The table lists the maximum zone-centre phonon frequency without LO shift, elastic constant C12 and Poisson's ratio of 12 crystals of space group P3m1, calculated with Stillinger-Weber in LAMMPS. The mean atomic mass is not a calculated result but follows directly from the chemical formula.

```
crystal,mean atomic mass (u),"max. phonon at Γ, no LO shift (cm⁻¹)",C12 (GPa),Poisson's ratio
Zn2HgS3,71,457.99,65.49,0.357
Hg4TeSe3,146,212.37,37.69,0.343
Hg6SeS5,120,346.63,51.55,0.342
Zn8Se3S5,58,462.88,63.56,0.339
Zn5CdSeS5,57,461.13,57.74,0.327
CdHg4S5,108,368.77,49.70,0.321
Zn3Te2Se,88,314.58,54.64,0.321
Zn2TeSe,84,314.28,63.27,0.316
Zn2Cd4Se5S,84,366.48,40.28,0.273
ZnCd5Se4S2,84,370.63,37.31,0.258
Cd4TeS3,84,368.48,35.19,0.255
Cd6SeS5,76,378.67,34.52,0.229
```

- Crystals with a higher elastic constant C12 generally have a higher Poisson's ratio as well.
- Zn2TeSe has a higher elastic constant C12 than Hg4TeSe3 (63.27 GPa against 37.69 GPa), yet its Poisson's ratio is lower, at 0.316 against 0.343.
- Of all entries, the highest elastic constant C12 belongs to Zn2HgS3 (65.49 GPa) and the lowest elastic constant C12 to Cd6SeS5 (34.52 GPa).
- A mean elastic constant C12 of 42.46 GPa applies to the 6 crystals that contain cadmium, while the rest average 56.03 GPa.